The table below lists the minimum direct gaps of 20 crystals that contain tin, calculated with PBE in SIESTA 5.4.2. Before these calculations, all structures had been relaxed with PBEsol. The mean atomic mass in the table is not a calculated result but follows directly from the chemical formula.

\begin{tabular}{lrr}
\hline
crystal & mean atomic mass (u) & minimum direct gap (eV) \\
\hline
SnPbTeS (R3m) & 121 & 1.05 \\
RbLaSn2O6 (P4/mmm) & 56 & 1.60 \\
Sr2ZrSnO6 (Fm-3m) & 48 & 4.22 \\
ZrSnPb2O6 (P4/mmm) & 72 & 2.39 \\
SiGeSn2O8 (Pm) & 39 & 1.32 \\
HfSnO4 (P2\_12\_12) & 60 & 3.01 \\
Ca2TiSnO6 (Pmm2) & 34 & 3.28 \\
ScAgSn2O6 (I-42m) & 49 & 1.48 \\
Hf2SiSnO8 (Imm2) & 53 & 2.47 \\
Si7Ge8Sn (Pm) & 56 & 0.38 \\
SiGeSn2O8 (Imm2) & 39 & 1.49 \\
Zn2SnO4 (spinel) & 45 & 0.72 \\
Zr3SnPb2O9 (P4/mmm) & 63 & 2.15 \\
SrCaSn2O6 (Fm-3m) & 46 & 1.40 \\
SnPbO3 (R32) & 75 & 1.43 \\
HfSnO3 (I4/m) & 69 & 1.54 \\
CaTi2SnO6 (Fm-3m) & 35 & 1.54 \\
SnSiO4 (C2/m) & 35 & 2.71 \\
Sr2ZrSnO6 (Amm2) & 48 & 3.70 \\
TiSnPb2O6 (P2\_1/c) & 68 & 1.55 \\
\hline
\end{tabular}

- Of the crystals listed, Sr2ZrSnO6 (Fm-3m) has the largest minimum direct gap (4.22 eV) and Si7Ge8Sn the smallest (0.38 eV).
- No clear trend links the minimum direct gap to the mean atomic mass across this set.
- The 4 crystals that contain zirconium have a mean minimum direct gap of 3.12 eV, compared with 1.69 eV for the rest.